Listed below are 16 crystals of two elements with their cohesive energies, calculated in the unnamed plane-wave code at the PBE+D3(BJ) level. The calculations do not determine the mean atomic mass, which the formula gives.

```
crystal           mean atomic mass (u)  cohesive energy (eV/atom)
BiTe (Fm-3m)                       168                       3.00
ZrAu2 (I4/mmm)                     162                       5.33
Hf2Si (I4/mcm)                     128                       7.01
TaSe2 (P-3m1)                      113                       5.70
HgF (I4/mmm)                       110                       2.06
TaN (Fm-3m)                         97                       8.01
ZrRu (CsCl type)                    96                       7.72
CdSe (Fm-3m)                        96                       2.57
SnCl (P6_3mc)                       77                       3.13
YGa2 (AlB2 type)                    76                       4.17
CdS (Fm-3m)                         72                       2.81
HfO2 (Pca2_1)                       70                       7.88
RuAl (CsCl type)                    64                       6.25
ZnS (P6_3mc)                        49                       3.21
Be5Au (F-43m)                       40                       4.12
MgF2 (Pa-3)                         21                       4.88
```

The mean atomic mass and the cohesive energy appear unrelated in these data. A similar mean atomic mass does not imply a similar cohesive energy: TaN has 97 u and 8.01 eV/atom, CdSe has 96 u and 2.57 eV/atom. TaN shows the highest cohesive energy in the table, 8.01 eV/atom. The lowest cohesive energy, 2.06 eV/atom, belongs to HgF.